## Calculated mean nearest-neighbour distance and density of crystals of space group C2/m that contain nitrogen

We calculated the mean nearest-neighbour distance and density for 11 crystals of space group C2/m that contain nitrogen with PBEsol in SIESTA, and the results are listed below.

```
crystal    mean nearest-neighbour distance (Å)  density (g/cm³)
Hf7NbN8                                  2.227           13.305
TaNb2CN2                                 2.195           10.446
HfTi2CN2                                 2.136            8.381
Zr7NbN8                                  2.258            7.481
Zr2CN                                    2.298            7.007
Ti7NbN8                                  2.098            5.870
Cd2HgC3N6                                1.538            5.620
Al3InN4                                  2.048            5.475
Sc3InN4                                  2.199            5.468
LiN3                                     1.454            1.866
NaN3                                     1.524            1.857
```

Crystals with a higher density mostly have a larger mean nearest-neighbour distance as well. TaNb2CN2 and Zr2CN go against this. With 10.446 g/cm³, TaNb2CN2 has the higher density (for Zr2CN it is 7.007 g/cm³), but the mean nearest-neighbour distance of TaNb2CN2, 2.195 Å, is smaller than that of Zr2CN, 2.298 Å. Look at the series Ti7NbN8 2.098 Å, Zr7NbN8 2.258 Å, Hf7NbN8 2.227 Å. Only one element is swapped, each time for the next one down its group, yet the mean nearest-neighbour distance does not move in one direction throughout.